Table: density of states near the Fermi level and change in volume per atom for point defects in crystals that contain platinum

The table below lists the density of states near the Fermi level and change in volume per atom of 20 point defects in crystals that contain platinum, which I calculated with PBEsol in the unnamed plane-wave code.

\begin{tabular}{lrrrr}
\hline
crystal & crystal structure & defect & DOS within 0.4 eV of the Fermi level (states/eV per atom) & change in volume (\%) \\
\hline
Ni6Pt & R-3m & 16.7\% Pd & 1.477 & 5.4 \\
Ni3Pt4 & Cm & 8.33\% Ag & 1.430 & 1.5 \\
CoNiPt2 & Cmmm & 12.5\% Fe & 1.252 & 0.2 \\
Ni4PdPt2 & R3m & 25\% Al & 1.248 & 2.8 \\
FeCo3Ni3Pt & P-4m2 & Al-doped, cell of 32 atoms & 1.079 & 0.6 \\
Fe3Co5Pt8 & Amm2 & 10\% Mn & 1.036 & 0.6 \\
CoCuPt2 & Pmmm & 25\% Pd & 0.961 & -0.5 \\
AgPt3 & Cu3Au type & Sn-doped, cell of 32 atoms & 0.845 & 0.6 \\
TiPt8 & I4/mmm & 4.17\% Au & 0.824 & 0.5 \\
Cu6PtIr3 & P-6m2 & 25\% Pb & 0.772 & 1.5 \\
Pt2WMo & Pmm2 & Pb-doped, cell of 32 atoms & 0.639 & 1.6 \\
AlPt3 & Cu3Au type & Si-doped, cell of 32 atoms & 0.550 & -0.2 \\
Y3Pt4 & R-3 & In-doped, cell of 28 atoms & 0.507 & 1.4 \\
MnPt5P & P4/mmm & Au-doped, cell of 28 atoms & 0.403 & 0.6 \\
Zn3Pt3Ge2 & Pm & Mg-doped, cell of 32 atoms & 0.320 & 0.0 \\
Ni3PtSi3Ge & Pm & 8.33\% Pd & 0.299 & 1.4 \\
NiPtSi2 & Pm & 16.7\% Ge & 0.295 & 1.8 \\
PtSi & Pnma & 6.25\% Pb & 0.261 & 2.8 \\
PdPtSi2 & P2\_1/m & As-doped, −3\% biaxial strain in the (010) plane, cell of 32 atoms & 0.249 & 0.8 \\
Al3Pt2 & P-3m1 & Ga-doped, −0.8\% biaxial strain in the (0001) plane, cell of 45 atoms & 0.186 & 0.0 \\
\hline
\end{tabular}

Knowing the change in volume per atom of a crystal in this table tells us little about its density of states near the Fermi level.